# Crystals of space group P3m1 that contain oxygen: mean nearest-neighbour distance and density

The table lists the mean nearest-neighbour distance and density of 13 crystals of space group P3m1 that contain oxygen, all calculated with rigid-ion Morse in LAMMPS 22 Jul 2025.

<table>
<tr><th>crystal</th><th>mean nearest-neighbour distance (Å)</th><th>density (g/cm³)</th></tr>
<tr><td>Si3SnO8</td><td>1.630</td><td>2.333</td></tr>
<tr><td>ZrSi3O8</td><td>1.638</td><td>2.052</td></tr>
<tr><td>TiSi2GeO8</td><td>1.655</td><td>2.167</td></tr>
<tr><td>TiGe3O8</td><td>1.722</td><td>2.547</td></tr>
<tr><td>TiSiSn2O8</td><td>1.731</td><td>2.521</td></tr>
<tr><td>Ge3SnO8</td><td>1.732</td><td>2.838</td></tr>
<tr><td>TiSn3O8</td><td>1.860</td><td>2.681</td></tr>
<tr><td>Mg4GeSnO8</td><td>1.870</td><td>4.138</td></tr>
<tr><td>MgZn5O6</td><td>1.965</td><td>5.289</td></tr>
<tr><td>MgZn4O5</td><td>1.966</td><td>5.186</td></tr>
<tr><td>Mg2ZnO3</td><td>1.974</td><td>3.762</td></tr>
<tr><td>MnZnO2</td><td>1.990</td><td>4.978</td></tr>
<tr><td>BaSr2Ti2SnO9</td><td>2.139</td><td>5.828</td></tr>
</table>

The mean nearest-neighbour distance tended to follow the density. Crystals whose density was higher generally showed a larger mean nearest-neighbour distance. One counterexample was MgZn5O6, whose density of 5.289 g/cm³ was higher than that of Mg2ZnO3, at 3.762 g/cm³. Its mean nearest-neighbour distance, 1.965 Å, was nevertheless smaller than the 1.974 Å found for Mg2ZnO3. Splitting the table into the 4 crystals that contain silicon and the rest gave mean densities of 2.268 g/cm³ and 4.139 g/cm³.